### Computed electron affinity and effective electron mass across sheets that contain germanium

The table below lists the electron affinity and effective electron mass of 6 sheets that contain germanium, all calculated with rVV10 in the unnamed code.

```
crystal           form  electron affinity (eV)  electron mass (mₑ)
GeSe          2 layers                    3.73                0.18
Ge3As2P       2 layers                    4.32                0.19
GeBi2Te4      2 layers                    4.46                0.10
TiGeTe6       2 layers                    4.64                0.12
InGeTe3   single layer                    4.66                0.10
GeBiTe3       2 layers                    4.73                0.09
```

The largest effective electron mass in this set belongs to Ge3As2P (0.19 mₑ). The smallest belongs to GeBiTe3 (0.09 mₑ). Crystals with a larger effective electron mass tend to have a smaller electron affinity, though not in every case. One exception is Ge3As2P. Its effective electron mass is larger than that of GeSe (0.19 mₑ against 0.18 mₑ), yet its electron affinity is larger (4.32 eV against 3.73 eV).